## Computed volume per atom, lattice parameter c and minimum optical phonon frequency for crystals of space group P4_2/mmc

The volume per atom, lattice parameter c and minimum optical phonon frequency reported here for 7 crystals of space group P4_2/mmc are calculated values. I obtained them with LDA, as implemented in SIESTA, and list them in the table.

```
crystal  volume per atom (Å³)   c (Å)  min. optical phonon at Γ (cm⁻¹)
PdO                      12.0  5.3238                           162.01
PtS                      18.0  6.0869                           103.03
CuS                      17.1  5.9453                           124.86
CoO                       8.9  5.1514                           194.33
NiO                       9.3  4.9626                           218.98
CuSe                     20.1  6.2955                            97.04
ZnO                      11.5  5.2977                           113.19
```

I observe a general tendency for the lattice parameter c to be smaller in crystals whose minimum optical phonon frequency is higher, with some exceptions. An exception is PdO: its minimum optical phonon frequency of 162.01 cm⁻¹ is higher than that of ZnO (113.19 cm⁻¹), but its lattice parameter c is larger, 5.3238 Å compared with 5.2977 Å. In this set, the minimum optical phonon frequency is highest for NiO and lowest for CuSe, at 218.98 cm⁻¹ and 97.04 cm⁻¹ respectively.